**Density of states near the Fermi level and distance to the site's neighbours of point defects in crystals that contain hafnium**

We calculated the density of states near the Fermi level and distance to the site's neighbours of 9 point defects in crystals that contain hafnium with r2SCAN, using VASP 6.6.1. The results are shown in the table below.

```
crystal    crystal structure                      defect  DOS within 0.4 eV of the Fermi level (states/eV per atom)  mean distance to neighbours (Å)
Hf2Ag                 I4/mmm                    5.56% Sc                                                       0.43                           3.0903
HfZn2            cubic Laves                      25% Ta                                                       0.82                           3.0099
ZrHf4C5                 R-3m                       20% B                                                       0.16                           2.4290
ZrHf3C2N2               Pmm2                       25% O                                                       0.21                           2.3800
HfTiCN                  P4mm   P-doped, cell of 32 atoms                                                       0.25                           2.3736
HfTaNb2C4               Cmmm                     6.25% O                                                       0.28                           2.3722
Hf2TiCN2               P-3m1  Zr-doped, cell of 24 atoms                                                       0.33                           2.2888
HfBe2                 P6/mmm  Li-doped, cell of 36 atoms                                                       0.52                           2.2624
Hf3W3C5                   Cm                    11.1% Ta                                                       0.35                           2.2006
```

The crystal with the highest density of states near the Fermi level is HfZn2 with 25% Ta (0.82 states/eV per atom), and the one with the lowest density of states near the Fermi level is ZrHf4C5 with 20% B (0.16 states/eV per atom). The distance to the site's neighbours and the density of states near the Fermi level show no clear connection in these results. We can split the table into two groups. The 6 crystals that contain carbon have an average density of states near the Fermi level of 0.26 states/eV per atom, and the other crystals average 0.59 states/eV per atom.